## Table of elastic constant C11 and lattice parameter a for crystals with the half-Heusler structure

For 13 crystals with the half-Heusler structure, the elastic constant C11 and lattice parameter a were calculated with SevenNet-l3i5. The calculations were run in SevenNet 0.13.0, and the results are collected in the table.

```
crystal,C11 (GPa),a (Å)
PtIrSi,295,5.70
TiNiSi,255,5.56
VNiP,254,5.39
HfCoSi,209,5.79
HfRuSi,167,6.03
NiPdSi,165,5.56
RuSiGe,138,5.80
ZnPtSi,120,5.88
AlGaCu,116,5.80
PtSiPb,114,6.40
TiAlCo,101,5.87
ZnCuAs,74,5.91
BaHF,67,6.24
```

The elastic constant C11 of PtIrSi, 295 GPa, is the highest value in the table. At the other end, 67 GPa is obtained for BaHF. Elastic constant C11 and lattice parameter a tend to run in opposite directions: where the elastic constant C11 is higher, the lattice parameter a is mostly smaller. This does not hold for every pair. HfRuSi has a higher elastic constant C11 than AlGaCu (167 GPa against 116 GPa), but a larger lattice parameter a (6.03 Å against 5.80 Å). For PtIrSi and VNiP, too, the tendency does not hold. The elastic constant C11 of PtIrSi is higher (295 GPa against 254 GPa), but a lattice parameter a of 5.70 Å is calculated for PtIrSi, which is larger than the 5.39 Å obtained for VNiP. Among the listed crystals, 3 contain nickel. Their mean elastic constant C11 is 225 GPa, against 140 GPa for the others.